The table lists the band gaps of 9 crystals that contain selenium, as calculated with vdW-DF-cx in SIESTA. All structures had been relaxed beforehand, with r2SCAN. Unlike the other columns, the mean atomic mass follows directly from the formula. Not all of these crystals are necessarily possible to make. Calculations of this kind cannot show this, and some of the crystals exist only on paper.

| crystal | structure | mean atomic mass (u) | band gap (eV) |
|---|---|---|---|
| Ni4WMo3Se16 | C2 | 82 | 0.00 |
| Pb7Te3Se3S | Cm | 150 | 0.59 |
| MgZnSeS | R3m | 50 | 2.13 |
| Na2SeO4 | Fddd | 27 | 3.56 |
| NaLuSeS | I4_1md | 77 | 1.83 |
| Cd7Te3Se3S | Cm | 103 | 0.00 |
| Mg2Zn3SeS4 | I-4m2 | 45 | 2.53 |
| Ti3Se4 | C2/m | 66 | 0.00 |
| Zn3Cd2SeS4 | I-4m2 | 63 | 1.38 |

When the crystals are compared by band gap, those with the larger values are mostly found to have a lower mean atomic mass. Pb7Te3Se3S and Ni4WMo3Se16 go against this. Although the band gap of Pb7Te3Se3S (0.59 eV) is larger than that of Ni4WMo3Se16 (0.00 eV), a higher mean atomic mass is obtained for Pb7Te3Se3S: 150 u against 82 u.